**Crystals that contain arsenic: volume per atom and maximum atomic spin moment**

This report covers 14 crystals that contain arsenic. Their volume per atom and maximum atomic spin moment were obtained from PBE calculations carried out with VASP. The mean atomic mass in the table is not a result of the calculations but follows directly from the formula.

| crystal | volume per atom (Å³) | max. spin moment of an atom (μB) | mean atomic mass (u) |
|---|---|---|---|
| V4MoAs3 (I4/mcm) | 14.3 | 0.0 | 66 |
| Cr2Ge3As4 (P6_3/mmc) | 18.9 | 2.9 | 69 |
| TiCo2As12 (C2/c) | 18.5 | 0.0 | 71 |
| MnCuAs (P4/nmm) | 14.5 | 3.4 | 64 |
| Rb2Mn5As4 (Cmcm) | 21.9 | 3.8 | 68 |
| Fe2SbAsO6 (R3m) | 14.0 | 4.0 | 40 |
| Ti3Ni2RuAs3 (Amm2) | 14.4 | 0.0 | 65 |
| LaNiIrAs2 (P3_221) | 20.0 | 0.0 | 108 |
| Sc4V3As3 (P6_3mc) | 18.5 | 0.0 | 56 |
| MgFeAs (Pnma) | 15.4 | 1.4 | 52 |
| SrMnFeAsO6 (R3) | 12.3 | 3.8 | 37 |
| Hf9V4As (P6_3/mmc) | 19.5 | 0.0 | 135 |
| Mg2Mn2As (Fmm2) | 18.0 | 2.9 | 47 |
| Zr5Fe4As4 (R3m) | 17.2 | 0.0 | 75 |

There is a tendency in the table: a larger volume per atom mostly comes with a higher mean atomic mass. An example that breaks the trend is Mg2Mn2As, which has a larger volume per atom than V4MoAs3 (18.0 Å³ and 14.3 Å³) but a mean atomic mass that is lower (47 u and 66 u). We see the same kind of deviation for Rb2Mn5As4 relative to Zr5Fe4As4. Its volume per atom is larger (21.9 Å³, compared with 17.2 Å³ for Zr5Fe4As4), and still its mean atomic mass is lower, at 68 u as opposed to 75 u. Of the crystals in the table, 4 contain iron. Their mean volume per atom is 14.7 Å³, while the others have a mean of 17.9 Å³.